### Table of effective hole mass, effective electron mass and minimum direct gap across crystals that contain antimony

For 9 crystals that contain antimony we calculated the effective hole mass, effective electron mass and minimum direct gap with GLLB-SC, using GPAW. The results are collected in the table below. Keep in mind that the geometries come from an earlier relaxation with r2SCAN+D3(BJ). Unlike the other columns, the mean atomic mass needs no calculation, since the formula alone determines it.

| crystal | structure | hole mass (mₑ) | electron mass (mₑ) | mean atomic mass (u) | minimum direct gap (eV) |
|---|---|---|---|---|---|
| SbI3 | P6_3 | 2.964 | 0.50 | 125.6 | 3.0 |
| Bi3SbTe5S | Cm | 0.157 | 0.17 | 141.9 | 0.7 |
| BiSbTe3 | C2/m | 0.144 | 0.12 | 142.7 | 0.6 |
| BiSb3Te6 | Pm | 0.188 | 0.12 | 134.0 | 0.7 |
| BiSb3Se6 | Cm | 0.273 | 0.15 | 104.8 | 0.5 |
| Sb2O3 | Fd-3m | 1.734 | 0.60 | 58.3 | 5.2 |
| BiSbS2I2 | Pmn2_1 | 0.715 | 0.40 | 108.1 | 2.9 |
| Bi3SbTe6 | Pm | 0.176 | 0.13 | 151.4 | 0.8 |
| Sb4Se3S3 | Pmn2_1 | 0.941 | 0.43 | 82.0 | 1.9 |

- The table shows a positive tendency between effective electron mass and effective hole mass. A larger effective electron mass mostly comes with a larger effective hole mass.
- Bi3SbTe5S and BiSb3Te6 go against this tendency. The effective electron mass of Bi3SbTe5S (0.17 mₑ) is larger than that of BiSb3Te6 (0.12 mₑ), yet its effective hole mass (0.157 mₑ) is smaller than the effective hole mass of BiSb3Te6 (0.188 mₑ).
- The 6 crystals that contain bismuth have a mean effective hole mass of 0.275 mₑ. The others average 1.880 mₑ.
- The largest effective hole mass in the table belongs to SbI3, and the smallest effective hole mass belongs to BiSbTe3.